Results for crystals of space group Pm: formation energy and mean nearest-neighbour distance

Calculations with PBEsol in Quantum ESPRESSO gave the formation energy and mean nearest-neighbour distance of 12 crystals of space group Pm, which are listed in the table. The mean atomic mass column followed directly from each formula and was not calculated.

| crystal | formation energy (eV/atom) | mean atomic mass (u) | mean nearest-neighbour distance (Å) |
|---|---|---|---|
| Ni2CuAg3Sn2 | −0.0097 | 93 | 2.623 |
| ZnCd3Te2Se2 | −0.4602 | 102 | 2.591 |
| TiW2MoGe8 | −0.1758 | 91 | 2.587 |
| GaIn3SbAs3 | −0.1544 | 95 | 2.579 |
| ZrTiSiGe | −0.8293 | 60 | 2.573 |
| ZnSnTeSe | −0.2954 | 98 | 2.557 |
| GaIn3As3P | −0.2189 | 84 | 2.515 |
| NiPd2PtSi3Ge | −0.5904 | 78 | 2.384 |
| Ni3PdSi4 | −0.5664 | 49 | 2.298 |
| Mg2Cd3Hg3O8 | −1.0994 | 70 | 2.070 |
| Fe5CoNi2B8 | −0.4166 | 34 | 1.947 |
| Zr2HfSi3N8 | −1.1621 | 40 | 1.839 |

Crystals with a larger mean nearest-neighbour distance mostly had a higher mean atomic mass as well. Against this, TiW2MoGe8 had a larger mean nearest-neighbour distance than ZnSnTeSe (2.587 Å and 2.557 Å), while its mean atomic mass was lower (91 u and 98 u). With an almost equal mean nearest-neighbour distance, at 2.591 Å and 2.573 Å, ZnCd3Te2Se2 and ZrTiSiGe still differed in the mean atomic mass, at 102 u and 60 u.